For 11 crystals that contain sulfur, the maximum zone-centre phonon frequency without LO shift, Young's modulus, volume per atom and bulk modulus were calculated with PET-OMat-S+D3(BJ), using UPET, and are collected in the following table.

```
crystal	structure	max. phonon at Γ, no LO shift (cm⁻¹)	Young's modulus (GPa)	volume per atom (Å³)	bulk modulus (GPa)
PtSnS4	P2/m	337	77.17	19.83	47.9
Zn2HgS3	R3m	338	69.39	21.45	68.1
Zn3Cd3Te5S	P3m1	277	44.58	29.76	45.8
Mg3TeSeS	P3m1	377	35.22	26.74	46.1
AsPS3	P2_1/c	461	38.44	21.84	20.4
Ga2Sb2Te3S3	Cm	324	33.21	27.23	25.2
Hf2Se3S	C2/m	294	67.75	23.70	38.6
WMoTe2S2	Cm	397	69.67	21.39	48.7
Ga4Se3S	P3m1	321	47.28	23.75	32.0
TiSn2Se5S	P3m1	321	49.89	23.68	35.3
MgCd4TeS4	I-4m2	347	39.33	26.26	54.1
```

Of all crystals listed, Zn3Cd3Te5S has the largest volume per atom, at 29.76 Å³, and PtSnS4 the smallest, at 19.83 Å³. Where the Young's modulus is higher, the volume per atom is mostly smaller. Against this tendency, Ga4Se3S has a higher Young's modulus than AsPS3 (47.28 GPa against 38.44 GPa) and still a larger volume per atom (23.75 Å³ against 21.84 Å³). A further exception is found for Zn3Cd3Te5S and Mg3TeSeS: Zn3Cd3Te5S has the higher Young's modulus (44.58 GPa against 35.22 GPa), yet its volume per atom is larger than that of Mg3TeSeS (29.76 Å³ against 26.74 Å³). The 5 crystals that contain tellurium have a mean volume per atom of 26.28 Å³, and the others one of 22.38 Å³. It cannot be concluded from these calculations that all of the crystals can be made. Some of them have so far existed only on paper.